**Computed lattice parameter c and volume per atom of crystals of space group C2/m that contain germanium**

Here we have 9 crystals of space group C2/m that contain germanium. Their lattice parameter c and volume per atom were computed with optB86b-vdW, using VASP. The mean atomic mass column is not a result of the calculations but follows from the formula.

```
crystal,c (Å),mean atomic mass (u),volume per atom (Å³)
Cd2Ge3,6.823,88.54,21.2
Pt4SiGe,7.335,146.84,16.2
Si2Ge,5.543,42.93,21.4
GeSn,6.046,95.67,23.5
Si3Ge,6.761,39.22,21.1
Pd4SiGe,6.995,87.73,15.9
Zn2Ge3,6.452,69.73,18.2
ReGe2,7.561,110.49,16.4
Mg2Ge3,8.122,53.30,19.6
```

If you compare crystals two at a time, the one with the larger lattice parameter c mostly has the smaller volume per atom. The tendency does not hold for Mg2Ge3 and Pd4SiGe. The lattice parameter c is 8.122 Å for Mg2Ge3 and 6.995 Å for Pd4SiGe, while the volume per atom is 19.6 Å³ and 15.9 Å³ respectively, so the volume per atom of Mg2Ge3 is larger.